This table collects calculated density and volume per atom for 13 crystals that contain lanthanum. The calculations used PBE+D3 and were carried out in SIESTA 5.4.2.

| crystal | structure | density (g/cm³) | volume per atom (Å³) |
|---|---|---|---|
| La2Be3P4 | P-6m2 | 3.6 | 21.8 |
| LaBrCl2 | Pm | 4.3 | 28.1 |
| KLaO2 | R-3m | 4.7 | 18.6 |
| LaBO3 | P2_1/m | 5.1 | 12.9 |
| La2TeS2 | I4/mmm | 5.2 | 30.0 |
| RbLaO2 | R-3m | 5.4 | 19.8 |
| LaSbO4 | Pbcn | 5.7 | 15.7 |
| LaOF | P4/nmm | 6.0 | 16.0 |
| LaAlO3 | cubic perovskite | 6.5 | 11.0 |
| La2O3 | P-3m1 | 6.6 | 16.4 |
| La2AlGaO6 | C2/m | 6.8 | 11.5 |
| LaGaO3 | Imma | 7.0 | 12.1 |
| LaGaO3 | R-3c | 7.0 | 12.1 |

Of the crystals listed, 10 contain oxygen. Their mean density is 6.1 g/cm³, while the others average 4.4 g/cm³. There is an inverse tendency: where the volume per atom is larger, the density is usually lower. The tendency does not hold for La2O3 and LaBO3. Although La2O3 has a larger volume per atom (16.4 Å³ against 12.9 Å³), its density is higher (6.6 g/cm³ against 5.1 g/cm³). The mean atomic mass explains why La2O3 is the denser of the two despite its larger volume per atom: 65 u for La2O3, compared with 40 u for LaBO3.